### Distance to the site's neighbours, maximum gap near the Fermi level and change in volume per atom for a set of point defects in crystals that contain oxygen

All entries are calculated values: the distance to the site's neighbours, maximum gap near the Fermi level and change in volume per atom of 6 point defects in crystals that contain oxygen, computed with PBEsol using SIESTA 5.4.2.

\begin{tabular}{lrrrrr}
\hline
crystal & crystal structure & defect & mean distance to neighbours (Å) & max. gap near the Fermi level (eV) & change in volume (\%) \\
\hline
W3MoO12 & Pmm2 & V-doped, cell of 32 atoms & 1.82 & 0.28 & -0.7 \\
Sc2ZnSnO6 & R3 & 8.33\% N & 2.19 & 1.77 & 0.9 \\
YBi2ClO4 & P4/mmm & 12.5\% Cd & 2.24 & 1.49 & -0.6 \\
Ag4SO & P-43m & N-doped, cell of 24 atoms & 2.00 & 0.78 & -0.5 \\
LuVO4 & I4\_1/a & 6.25\% Se & 2.27 & 1.02 & 6.2 \\
Ba2H3NO6 & P-62m & La-doped, cell of 24 atoms & 2.70 & 2.96 & -6.3 \\
\hline
\end{tabular}

A larger maximum gap near the Fermi level is, for most entries, accompanied by a larger distance to the site's neighbours. Compared with LuVO4 with 6.25% Se, Sc2ZnSnO6 with 8.33% N combines a larger maximum gap near the Fermi level (1.77 eV versus 1.02 eV) with a smaller distance to the site's neighbours (2.19 Å versus 2.27 Å), contrary to the tendency stated above. Among these crystals, La-doped Ba2H3NO6 has the largest maximum gap near the Fermi level (2.96 eV) and V-doped W3MoO12 the smallest maximum gap near the Fermi level (0.28 eV).